### Log entry, crystals of space group I4mm that contain sulfur: mean nearest-neighbour distance, density and formation energy

For this entry we calculated the mean nearest-neighbour distance, density and formation energy of 7 crystals of space group I4mm that contain sulfur, using PBE as implemented in SIESTA.

| crystal | mean nearest-neighbour distance (Å) | density (g/cm³) | formation energy (eV/atom) |
|---|---|---|---|
| FeCo8Se3S5 | 2.23 | 6.128 | -0.32 |
| Sr3Zr2Te3S4 | 2.73 | 4.246 | -1.52 |
| TaNbS5 | 2.32 | 3.017 | -0.61 |
| Ba3Zr2Te3S4 | 2.80 | 4.707 | -1.65 |
| Ca3Zr2Te3S4 | 2.66 | 3.777 | -1.35 |
| VMoS5 | 2.22 | 2.387 | -0.30 |
| Ni6SiS2 | 2.29 | 6.608 | -0.36 |

We see no clear connection between the mean nearest-neighbour distance and the density in these crystals. Each step down the group in Ca3Zr2Te3S4 3.777 g/cm³, Sr3Zr2Te3S4 4.246 g/cm³, Ba3Zr2Te3S4 4.707 g/cm³ brings a higher value of the density.